I ran PET-OMat-S calculations in UPET for 14 point defects in crystals that contain nickel. The table gives their substitution energy and distance to the site's neighbours.

<table>
<tr><th>crystal</th><th>crystal structure</th><th>defect</th><th>substitution energy (eV)</th><th>mean distance to neighbours (Å)</th></tr>
<tr><td>NiWP</td><td>P-62m</td><td>C-doped, cell of 27 atoms</td><td>2.6</td><td>2.0467</td></tr>
<tr><td>Ni3Pb2S2</td><td>R-3m</td><td>Cr-doped, cell of 28 atoms</td><td>0.7</td><td>2.2858</td></tr>
<tr><td>NiSi</td><td>P2_13</td><td>Fe-doped, cell of 32 atoms</td><td>−0.6</td><td>2.3742</td></tr>
<tr><td>NiS</td><td>rock salt</td><td>Cu-doped, cell of 28 atoms</td><td>0.1</td><td>2.4687</td></tr>
<tr><td>Fe3Co2Ni</td><td>P-3m1</td><td>Cu-doped, cell of 36 atoms</td><td>0.4</td><td>2.4748</td></tr>
<tr><td>FeNiB</td><td>Amm2</td><td>Pd-doped, cell of 24 atoms</td><td>0.8</td><td>2.5413</td></tr>
<tr><td>NiMoP</td><td>P-62m</td><td>Cu-doped, cell of 27 atoms</td><td>1.1</td><td>2.5977</td></tr>
<tr><td>TiNiSi2</td><td>Pmmm</td><td>Fe-doped, cell of 32 atoms</td><td>0.5</td><td>2.6040</td></tr>
<tr><td>Ni5Te8</td><td>P-3m1</td><td>Co-doped, cell of 26 atoms</td><td>0.0</td><td>2.6104</td></tr>
<tr><td>NiSi2</td><td>fluorite</td><td>Zr-doped, cell of 24 atoms</td><td>2.2</td><td>2.6319</td></tr>
<tr><td>TaNi3</td><td>Pmmn</td><td>Hf-doped, cell of 32 atoms</td><td>−0.4</td><td>2.6367</td></tr>
<tr><td>FeNi3</td><td>Cu3Au type</td><td>Bi-doped, cell of 32 atoms</td><td>2.2</td><td>2.6433</td></tr>
<tr><td>HfNi3</td><td>P6_3/mmc</td><td>Sb-doped, cell of 24 atoms</td><td>1.7</td><td>2.6496</td></tr>
<tr><td>Ti2Ni</td><td>antifluorite</td><td>Ag-doped, cell of 24 atoms</td><td>1.7</td><td>2.7222</td></tr>
</table>

Sorting by distance to the site's neighbours doesn't bring the substitution energy into any clear order.

The defect energies refer to exchange of atoms with the pure elements. The defects themselves are neutral.